Maximum shift of a host atom, outward shift of the neighbours, defect formation energy and density of states near the Fermi level of point defects in crystals that contain nitrogen

The calculations used r2SCAN+rVV10 in the unnamed code and cover 8 point defects in crystals that contain nitrogen. For each, the table gives the maximum shift of a host atom, outward shift of the neighbours, defect formation energy and density of states near the Fermi level.

```
crystal	crystal structure	defect	max. shift of a host atom (Å)	mean outward shift of neighbours (Å)	defect formation energy (eV)	DOS within 0.4 eV of the Fermi level (states/eV per atom)
NbMoN2	P-6m2	Mo-on-Nb antisite, cell of 36 atoms	0.014	-0.007	1.61	0.44
WMo7N8	Pmm2	Mo vacancy (site 5 of 5), cell of 31 atoms	0.099	-0.001	0.06	0.37
Ta5NbN6	Pm	Nb-on-Ta antisite (site 5 of 5), cell of 24 atoms	0.017	0.014	0.03	0.10
TiNbCN	P-6m2	Nb vacancy (next to 5 C), cell of 35 atoms	0.078	0.033	4.70	0.38
ZrTiN2	P4/mmm	N vacancy (next to 2 Ti and 4 Zr), cell of 31 atoms	0.088	0.033	3.75	0.43
Hf3ZnN	Cmcm	Hf vacancy (14-fold site), cell of 29 atoms	0.158	0.053	3.80	0.56
Mg6Zn2BN	P4/mmm	Zn vacancy, cell of 39 atoms	0.182	0.113	0.21	0.35
Sc8N5	R-3m	Sc vacancy (site 1 of 4), cell of 51 atoms	0.129	0.129	3.74	0.45
```

Of all crystals listed, the Zn vacancy in Mg6Zn2BN has the largest maximum shift of a host atom (0.182 Å), while the Mo-on-Nb antisite in NbMoN2 has the smallest maximum shift of a host atom (0.014 Å). On the whole, the outward shift of the neighbours and the maximum shift of a host atom rise together, with a larger outward shift of the neighbours mostly matching a larger maximum shift of a host atom. The tendency does not hold for the Nb vacancy in TiNbCN and the Mo vacancy in WMo7N8. Although the Nb vacancy in TiNbCN has a larger outward shift of the neighbours, 0.033 Å compared with −0.001 Å, its maximum shift of a host atom of 0.078 Å is smaller than the 0.099 Å of the Mo vacancy in WMo7N8. A mean maximum shift of a host atom of 0.036 Å is found for the 3 crystals that contain niobium, while the other crystals average 0.131 Å. Only neutral defects are treated. The energies assume that atoms are exchanged with the pure elements.